The minimum direct gaps of 7 crystals of space group P6_3/mmc were computed at the LDA level with FLEUR. The table below collects the results. Structural relaxation had been done earlier with rVV10, and those structures were used as input. Mean atomic masses were taken from the formulas and did not come from the calculations.

| crystal | mean atomic mass (u) | minimum direct gap (eV) |
|---|---|---|
| MoTe2 | 117.0 | 0.93 |
| WS2 | 82.7 | 1.66 |
| WSe2 | 113.9 | 1.37 |
| WTe2 | 146.3 | 0.89 |
| WO2 | 71.9 | 1.42 |
| BN | 12.4 | 3.48 |
| MoSe2 | 84.6 | 1.30 |

Minimum direct gap and mean atomic mass tended to move in opposite directions: where the minimum direct gap was larger, the mean atomic mass was mostly lower. WS2 was an exception when compared with WO2. Its minimum direct gap was larger, 1.66 eV against 1.42 eV, and yet its mean atomic mass was higher, 82.7 u against 71.9 u.

The largest minimum direct gap was found for BN, at 3.48 eV. The smallest minimum direct gap belonged to WTe2, at 0.89 eV. For WO2 1.42 eV, WS2 1.66 eV, WSe2 1.37 eV, WTe2 0.89 eV, in which one element moved down its group, the minimum direct gap did not follow a single direction.